**Calculated mean nearest-neighbour distance, ionisation energy, band gap and electron affinity of films that contain beryllium**

The following table gives calculated values of mean nearest-neighbour distance, ionisation energy, band gap and electron affinity for 15 films that contain beryllium. All values were obtained with PBE in VASP 6.6.1.

```
crystal             crystal structure                     film  mean nearest-neighbour distance (Å)  ionisation energy (eV)  band gap (eV)  electron affinity (eV)
LiBeAs(100)                    P4/nmm                    7.5 Å                               2.3525                     4.1            1.3                    2.82
LiBeP(100)                     P4/nmm                    9.0 Å                               2.2810                     4.4            1.3                    3.11
Be2Cd2TeS3(11-20)                P3m1                    7.8 Å                               2.2738                     5.4            1.6                    3.75
Mg2BeCd2Te5(11-20)                R3m                    9.0 Å                               2.6832                     5.5            1.9                    3.61
CaBe2CS(11-20)                   P3m1                    6.9 Å                               1.9158                     3.5            2.0                    1.54
ZnBe3O4(010)                     Amm2                   17.0 Å                               1.6696                     6.5            2.5                    4.05
Zn4BeSe5(100)                   I-4m2                    4.0 Å                               2.3292                     5.8            2.5                    3.26
ZnBeO2(110)                     I-42d                    9.1 Å                               1.7010                     6.3            2.6                    3.66
Zn3Be3Se2S4(010)                   Cm                   11.2 Å                               2.1589                     6.1            2.9                    3.26
BeSe(11-20)                         –  11 Å, Se at the surface                               2.1954                     6.0            3.1                    2.90
Be3Se2S(11-20)                      –   11 Å, S at the surface                               2.1317                     6.0            3.1                    2.89
Be3Se2O(11-20)                      –   11 Å, O at the surface                               1.9463                     5.2            3.2                    2.02
MgBeO2(11-20)                    P3m1                    9.1 Å                               1.6813                     5.4            3.5                    1.88
MgBe3O4(010)                       Cm                    5.7 Å                               1.6179                     6.0            4.0                    1.96
BeO(100)                     P4_2/mnm                    7.0 Å                               1.5677                     6.9            5.7                    1.19
```

The mean band gap is 3.6 eV among the 6 crystals that contain oxygen and 2.2 eV among those that do not. As a rule, though with some exceptions, the crystals with a larger band gap are those with a smaller mean nearest-neighbour distance. BeSe(11-20) departs from this tendency. Its band gap is larger than that of CaBe2CS(11-20) (3.1 eV against 2.0 eV), yet its mean nearest-neighbour distance is larger (2.1954 Å against 1.9158 Å).